This table holds the calculated Fermi velocity and density of states near the Fermi level of 9 crystals that contain palladium. The calculations were done in Quantum ESPRESSO at the AM05 level. The structures used here come from an earlier relaxation with r2SCAN. The mean atomic mass in the table is not a calculated result. It follows directly from the formula.

```
crystal     structure  mean Fermi velocity (×10⁵ m/s)  DOS within 0.2 eV of the Fermi level (states/eV per atom)  mean atomic mass (u)
CoPdPtW          Pmmm                             2.3                                                        1.5                 136.1
NbPd3          I4/mmm                             4.5                                                        0.5                 103.0
FeNi2Pd           R3m                             2.5                                                        1.3                  69.9
CuPd2Ge       Heusler                             7.1                                                        0.5                  87.3
FeCoPdPt         Pmmm                             3.4                                                        0.8                 104.1
PdGe        NiAs type                             8.2                                                        0.4                  89.5
CuPd2Sn       Heusler                             8.9                                                        0.4                  98.8
PdGe      zinc blende                             9.1                                                        0.5                  89.5
Zn2CuPd        P4/mmm                             8.6                                                        0.3                  75.2
```

Of all crystals here, Zn2CuPd comes out with the lowest density of states near the Fermi level, 0.3 states/eV per atom. At the other end is CoPdPtW, with 1.5 states/eV per atom. On the whole, a higher Fermi velocity tends to come with a lower density of states near the Fermi level. This does not hold for PdGe (zinc blende) and PdGe (NiAs type). The Fermi velocity of PdGe (zinc blende) is higher (9.1 ×10⁵ m/s against 8.2 ×10⁵ m/s), but its density of states near the Fermi level of 0.5 states/eV per atom is higher than the 0.4 states/eV per atom of PdGe (NiAs type). The mean density of states near the Fermi level is 0.4 states/eV per atom for the 3 crystals that contain copper and 0.8 states/eV per atom for all others.